This report covers 7 crystals of space group Cmcm. Their density and volume per atom were obtained from SevenNet-0 calculations carried out in SevenNet 0.13.0 and are given in the following table. It should be stated that the mean atomic mass follows from the formula alone and is not a calculated quantity.

| crystal | density (g/cm³) | volume per atom (Å³) | mean atomic mass (u) |
|---|---|---|---|
| YRe2SiC | 10.6 | 15.8 | 100.28 |
| AlCoRu | 8.1 | 12.7 | 62.33 |
| Zr3AlN | 5.9 | 17.7 | 62.93 |
| ZrSi2 | 4.8 | 16.9 | 49.13 |
| BaSi | 4.3 | 31.8 | 82.71 |
| CaSi | 2.4 | 23.7 | 34.08 |
| Si | 2.1 | 22.0 | 28.09 |

Among all entries, the volume per atom is largest for BaSi, with 31.8 Å³, and smallest for AlCoRu, with 12.7 Å³. On the whole, volume per atom and density move in opposite directions across the table, although individual crystals depart from this. The comparison of BaSi with Si runs against this tendency. Although the volume per atom of BaSi is larger, at 31.8 Å³ compared with 22.0 Å³, its density of 4.3 g/cm³ is higher than the 2.1 g/cm³ of Si. The comparison of BaSi with Si shows a larger volume per atom for BaSi, yet a higher density. This follows from the heavier atoms of BaSi, whose mean mass is 82.71 u, as against 28.09 u.